**Mean nearest-neighbour distance, band gap and density for a set of crystals of three elements**

The mean nearest-neighbour distance, band gap and density of 9 crystals of three elements were computed with WC in GPAW. The table collects the results.

| crystal | structure | mean nearest-neighbour distance (Å) | band gap (eV) | density (g/cm³) |
|---|---|---|---|---|
| KMgP | P4/nmm | 2.88 | 1.76 | 2.1 |
| NaCdCl3 | cubic perovskite | 2.77 | 1.73 | 3.0 |
| CsAlS2 | Fd-3m | 2.70 | 1.83 | 2.9 |
| CoNi2Sn6 | I4/mmm | 2.66 | 0.00 | 8.4 |
| In3SbAs2 | P3m1 | 2.66 | 0.00 | 5.7 |
| ZrNiSn | half-Heusler | 2.63 | 0.51 | 8.0 |
| TaAlFe2 | Heusler | 2.54 | 0.26 | 10.5 |
| SrMgF4 | P4/mmm | 2.27 | 5.81 | 4.0 |
| HfSn3O8 | P-4m2 | 2.04 | 1.39 | 8.1 |

The mean nearest-neighbour distance is largest for KMgP and smallest for HfSn3O8. The mean nearest-neighbour distance tends to fall as the density rises. Compare CoNi2Sn6 and SrMgF4. The density is 8.4 g/cm³ for CoNi2Sn6 and 4.0 g/cm³ for SrMgF4. The mean nearest-neighbour distance of CoNi2Sn6, 2.66 Å, is nevertheless larger than that of SrMgF4, 2.27 Å. The density of ZrNiSn (8.0 g/cm³) is close to that of HfSn3O8 (8.1 g/cm³). The mean nearest-neighbour distance, however, is 2.63 Å for ZrNiSn and 2.04 Å for HfSn3O8. With WC, calculated band gaps are usually smaller than measured values.